I calculated the shear modulus, elastic constant C44 and Poisson's ratio of 11 crystals of two elements with PBEsol, using VASP, and the values are collected below.

```
crystal    structure  shear modulus (GPa)  C44 (GPa)  Poisson's ratio
Co2Cu      CdI2 type                94.22       74.5            0.303
HfZn       CsCl type                52.11       87.1            0.321
PbO2            Pa-3                59.31       67.8            0.326
BaAl2    cubic Laves                33.70       34.3            0.209
ScIr2    cubic Laves               111.19      137.7            0.301
TaMo2         I4/mmm               116.06      102.5            0.306
IrO2            Pa-3               151.97      171.8            0.300
RhBi       NiAs type                48.00       65.9            0.338
FeSn       CsCl type                50.73       38.7            0.359
YGa3      Cu3Au type                43.89       44.7            0.257
LiPd7          Fm-3m                59.05       81.8            0.350
```

Broadly, the elastic constant C44 rises with the shear modulus across the table, though not in every case. This does not hold for Co2Cu and HfZn. With 94.22 GPa against 52.11 GPa, Co2Cu has the higher shear modulus, yet its elastic constant C44 is lower: 74.5 GPa against 87.1 GPa. At the top of the range in shear modulus is IrO2 with 151.97 GPa, at the bottom BaAl2 with 33.70 GPa.